The table below lists the substitution energy and gap between filled and empty levels of 11 point defects in crystals that contain lithium, calculated with PBE in ABINIT 10.8.3.

| crystal | crystal structure | defect | substitution energy (eV) | gap between filled and empty levels (eV) |
|---|---|---|---|---|
| Li2Si2O5 | Ccc2 | V-doped, cell of 36 atoms | 1.7 | 0.624 |
| Ba2NaLiH6 | Fm-3m | Cd-doped, cell of 40 atoms | 1.5 | 0.000 |
| LiH | rock salt | Na-doped, cell of 54 atoms | 0.9 | 3.092 |
| LiSi2N3 | Cmc2_1 | Sb-doped, cell of 36 atoms | 6.6 | 0.387 |
| LiO | P6_3/mmc | S-doped, cell of 32 atoms | 1.6 | 1.491 |
| LiPSe2 | Cc | As-doped, +2.4% biaxial strain in the (100) plane, cell of 32 atoms | 1.1 | 0.000 |
| SrLi4S2Br2 | P4/mmm | Ag-doped, cell of 36 atoms | 1.7 | 2.667 |
| NaLiCl2O8 | Amm2 | S-doped, cell of 24 atoms | −5.1 | 0.000 |
| LiAgF2 | I-42d | Zn-doped, cell of 32 atoms | 2.3 | 0.000 |
| LiScS2 | R-3m | P-doped, cell of 28 atoms | 3.0 | 0.000 |
| LiSnCl3 | R3c | Mg-doped, cell of 30 atoms | 1.3 | 0.591 |

Substitution energy and gap between filled and empty levels do not appear to be related in any clear way here.

Each defect is neutral, and its energy is given for atoms exchanged with the pure elements.